Calculations with optB86b-vdW in VASP supply the maximum zone-centre phonon frequency without LO shift and minimum direct gap of 14 crystals of two elements, and these values make up the table below.

| crystal | structure | max. phonon at Γ, no LO shift (cm⁻¹) | minimum direct gap (eV) |
|---|---|---|---|
| GeS | R3m | 187.8 | 0.45 |
| CuBr | zinc blende | 132.1 | 0.46 |
| PtS2 | CdI2 type | 328.5 | 0.70 |
| MoTe2 | P6_3/mmc | 285.2 | 1.03 |
| CdS | wurtzite | 290.5 | 1.06 |
| Si3Ge | R3m | 487.5 | 1.10 |
| Mg3Sb2 | P-3m1 | 245.9 | 1.14 |
| HfSe2 | CdI2 type | 215.9 | 1.40 |
| MoS2 | P6_3/mmc | 462.2 | 1.68 |
| TiO2 | rutile | 792.5 | 1.79 |
| WS2 | R3m | 428.2 | 1.89 |
| TiO2 | I4_1/amd | 616.3 | 2.40 |
| HfO2 | rutile | 794.9 | 3.91 |
| CO2 | Cmce | 2348.2 | 7.01 |

- A larger minimum direct gap is generally accompanied by a higher maximum zone-centre phonon frequency without LO shift in this table.
- One exception is HfSe2. Its minimum direct gap of 1.40 eV exceeds the 0.70 eV of PtS2, while its maximum zone-centre phonon frequency without LO shift, at 215.9 cm⁻¹, is lower than that of PtS2, at 328.5 cm⁻¹.
- The 4 crystals that contain oxygen have a mean maximum zone-centre phonon frequency without LO shift of 1138.0 cm⁻¹, the others one of 306.4 cm⁻¹.
- Among these crystals, CO2 has the highest maximum zone-centre phonon frequency without LO shift and CuBr the lowest.